### Worked example: maximum shift of a host atom, outward shift of the neighbours and defect formation energy of point defects in crystals that contain indium

Here 10 point defects in crystals that contain indium are compared by their maximum shift of a host atom, outward shift of the neighbours and defect formation energy, each value calculated with MACE-MPA-0 as implemented in MACE 0.3.16.

| crystal | crystal structure | defect | max. shift of a host atom (Å) | mean outward shift of neighbours (Å) | defect formation energy (eV) |
|---|---|---|---|---|---|
| InCuAu2 | P4/mmm | In-on-Au antisite, +1% biaxial strain in the (001) plane, cell of 32 atoms | 0.2 | 0.035 | 0.43 |
| InBiBr6 | – | Bi-on-In antisite, sheet, cell of 32 atoms | 0.2 | 0.159 | 0.17 |
| ScInN2 | Pmm2 | N vacancy (site 2 of 6), cell of 23 atoms | 0.2 | 0.064 | 2.60 |
| In2AsP | R3m | As-on-In antisite (next to 1 As and 3 P), cell of 28 atoms | 0.1 | -0.034 | 1.54 |
| In3AsPN | P3m1 | As-on-P antisite (site 1 of 2), cell of 36 atoms | 0.1 | 0.077 | 0.01 |
| In2CS | P3m1 | S-on-In antisite (4-fold site), cell of 36 atoms | 0.4 | 0.440 | -0.18 |
| Al2GaInO6 | Cm | In-on-Al antisite (6-fold site), cell of 30 atoms | 0.2 | 0.188 | 3.32 |
| In4AsP3 | Amm2 | In vacancy (next to 1 As and 3 P), cell of 31 atoms | 0.4 | -0.218 | 2.57 |
| NbInSi2O8 | I-4m2 | Nb-on-Si antisite (site 1 of 2), cell of 36 atoms | 0.2 | 0.194 | 2.23 |
| GaIn2P3 | P3m1 | P vacancy (next to 1 Ga and 3 In), cell of 23 atoms | 0.4 | -0.336 | 1.84 |

No clear connection between outward shift of the neighbours and defect formation energy can be read from these values. The 4 crystals that contain phosphorus have a mean outward shift of the neighbours of -0.128 Å. The others average 0.180 Å. Reading down the column, the S-on-In antisite in In2CS has the largest outward shift of the neighbours, 0.440 Å, and the P vacancy in GaIn2P3 the smallest, -0.336 Å.